**Table of density and band gap for crystals of space group R-3**

The table lists the density and band gap of 11 crystals of space group R-3, calculated with PBEsol in the unnamed plane-wave code. The mean atomic mass column is obtained from the formula, not from the calculations.

| crystal | mean atomic mass (u) | density (g/cm³) | band gap (eV) |
|---|---|---|---|
| NiMoO3 | 40.53 | 6.80 | 0.0 |
| NaNbO3 | 32.78 | 4.25 | 4.1 |
| CaGeO3 | 32.14 | 4.61 | 3.9 |
| MgSiO3 | 20.08 | 3.77 | 6.0 |
| Ba2LaTaO6 | 69.05 | 7.23 | 3.7 |
| V6Mo | 57.37 | 7.18 | 0.0 |
| AlBiO3 | 56.79 | 6.54 | 3.0 |
| CaSnO3 | 41.36 | 5.16 | 3.1 |
| CaPbO3 | 59.05 | 6.82 | 1.6 |
| V6WN7 | 41.97 | 8.02 | 0.0 |
| TaNbAg2O6 | 58.56 | 8.14 | 1.4 |

Along CaGeO3 3.9 eV, CaSnO3 3.1 eV, CaPbO3 1.6 eV, where one element moves down its group, the band gap falls throughout. The density tends to fall as the band gap rises. The tendency does not hold for Ba2LaTaO6 and NiMoO3. Although Ba2LaTaO6 has the larger band gap of the two (3.7 eV, 0.0 eV), its density of 7.23 g/cm³ is higher than the 6.80 g/cm³ of NiMoO3. TaNbAg2O6 and V6Mo are a further exception. TaNbAg2O6 has the larger band gap (1.4 eV against 0.0 eV), yet its density of 8.14 g/cm³ is higher than that of V6Mo, which is 7.18 g/cm³.